For 9 films that contain aluminium, the band gap, ionisation energy and electron affinity were calculated with HSE06@PBE, using GPAW. The results are given in the following table. These calculations were performed on structures relaxed in advance with PBEsol.

```
crystal,crystal structure,film,band gap (eV),ionisation energy (eV),electron affinity (eV)
Al2SbP(11-20),P3m1,12.3 Å,1.395,5.1,3.7
KAlTe2(101),I4/mcm,10.7 Å,2.655,5.2,2.6
AlGa2As2P(010),Imm2,11.9 Å,1.569,5.5,4.0
Al4GaP5(100),I-4,13.0 Å,1.449,6.0,4.5
InAlN2(11-20),R3m,8.3 Å,1.898,6.0,4.1
Al2AsP(11-20),P3m1,3.9 Å,2.854,6.3,3.4
AlN(110),zinc blende,10.8 Å,3.878,6.5,2.7
Al2O3(110),C2/m,11.3 Å,4.458,6.9,2.4
AlH3(010),Pnnm,11.0 Å,3.973,7.0,3.0
```

Of the crystals in the table, Al2O3(110) had the largest band gap, at 4.458 eV, and Al2SbP(11-20) the smallest, at 1.395 eV. On the whole, the band gap increased with the ionisation energy, so that crystals with a higher ionisation energy mostly had a larger band gap. A comparison of Al4GaP5(100) and KAlTe2(101) gave a contrary result: Al4GaP5(100) had a higher ionisation energy (6.0 eV, against 5.2 eV for KAlTe2(101)), but its band gap was smaller (1.449 eV, against 2.655 eV). Separating the 4 crystals that contain phosphorus from the others gave a mean band gap of 1.817 eV for the former and 3.372 eV for the latter.